### Calculated mean nearest-neighbour distance and density of crystals that contain silver

The table lists the mean nearest-neighbour distance and density of 8 crystals that contain silver, calculated with PET-OMAD-S+D3(BJ) in UPET. The formula alone fixes the mean atomic mass, so it is not a result of the calculations.

```
crystal            mean nearest-neighbour distance (Å)  density (g/cm³)  mean atomic mass (u)
Cs4LiV2AgO8 (Cm)                                2.0633              5.0                    55
NaAgO (I4/mmm)                                  2.1177              5.0                    49
Cs2VAgO4 (Cmc2_1)                               2.0800              5.3                    61
AgBr (wurtzite)                                 2.6175              5.6                    94
LaAgSO (P3m1)                                   2.3926              5.9                    74
AgI (wurtzite)                                  2.7519              6.0                   117
GaAg2BSe4 (I-4)                                 2.2284              6.1                    77
AgI (rock salt)                                 2.9446              7.6                   117
```

- Where the density is higher, the mean atomic mass tends to be higher as well.
- The tendency does not hold for LaAgSO against AgBr. With a density of 5.9 g/cm³ against 5.6 g/cm³, LaAgSO still has a mean atomic mass of 74 u, which is lower than the 94 u of AgBr.
- AgBr has the heavier atoms yet is the less dense of the two. The reason is that they take up more room: the volume per atom is 27.8 Å³ for AgBr against 20.8 Å³ for LaAgSO.
- AgI (wurtzite) and GaAg2BSe4 have nearly the same density (6.0 g/cm³ and 6.1 g/cm³), but their mean atomic mass differs clearly: 117 u against 77 u.
- Those that contain oxygen, 4 in all, average 5.3 g/cm³ in density. The remaining crystals average 6.3 g/cm³.